The entries in the table are the minimum direct gaps of 12 crystals that contain indium, computed with HSE06 in PySCF. These calculations start from structures relaxed with PBE+D3(BJ), not with the method used for the properties themselves. The mean atomic mass in the table is not a result of the calculations but follows directly from the chemical formula.

| crystal | mean atomic mass (u) | minimum direct gap (eV) |
|---|---|---|
| InAgCl4 (C2/m) | 60.7 | 2.8 |
| InS (C2/m) | 73.4 | 2.1 |
| Ga3InS4 (P3m1) | 56.5 | 2.0 |
| InS (P6_3/mmc) | 73.4 | 1.5 |
| Ga3InSe4 (P3m1) | 80.0 | 1.2 |
| In2SeS (P-3m1) | 85.2 | 1.2 |
| In2SbI (P6_3mc) | 119.6 | 1.2 |
| InSe (P-6m2) | 96.9 | 0.9 |
| Ga3InTe4 (P3m1) | 104.3 | 0.8 |
| In4Se3S (R3m) | 91.0 | 0.7 |
| In4Te2SeS (P3m1) | 103.2 | 0.6 |
| In2TeSe (R3m) | 109.1 | 0.5 |

If the crystals are compared in pairs, the one with the higher mean atomic mass mostly has the smaller minimum direct gap. An exception is found in In2SbI and In4Se3S, where the crystal with the higher mean atomic mass, In2SbI (119.6 u against 91.0 u), has the larger minimum direct gap, 1.2 eV against 0.7 eV. Averaged over the 6 crystals that contain selenium, the minimum direct gap is 0.8 eV. For the remaining crystals the mean is 1.7 eV.